# Crystals that contain germanium: calculated densities of states near the Fermi level

Using PBEsol in FLEUR MaX-R8.1, we calculated the densities of states near the Fermi level of 10 crystals that contain germanium, which the table below summarizes. The geometries entering these calculations had been relaxed with PBE. The mean atomic mass follows from the formula alone and does not depend on the calculations.

| crystal | structure | mean atomic mass (u) | DOS within 0.2 eV of the Fermi level (states/eV per atom) |
|---|---|---|---|
| TaPtGe | P4/nmm | 149.55 | 0.67 |
| NiPdPt2Ge4 | Pm | 105.72 | 0.31 |
| NiWGe | P4/nmm | 105.05 | 0.38 |
| Mn2HgGe | Pmmm | 95.77 | 0.76 |
| Ni3PtSi2Ge2 | P4mm | 71.57 | 0.33 |
| Ti3CoPd2Ge3 | Amm2 | 70.36 | 0.78 |
| Ni3Pd3Si2Ge | P-6 | 69.35 | 0.27 |
| FeGe2 | P4/mmm | 67.03 | 0.55 |
| TiCr2Ge6 | C222 | 65.29 | 0.41 |
| Ti3VSi3Ge | Pm | 43.93 | 0.62 |

No systematic trend connects the density of states near the Fermi level with the mean atomic mass in the table.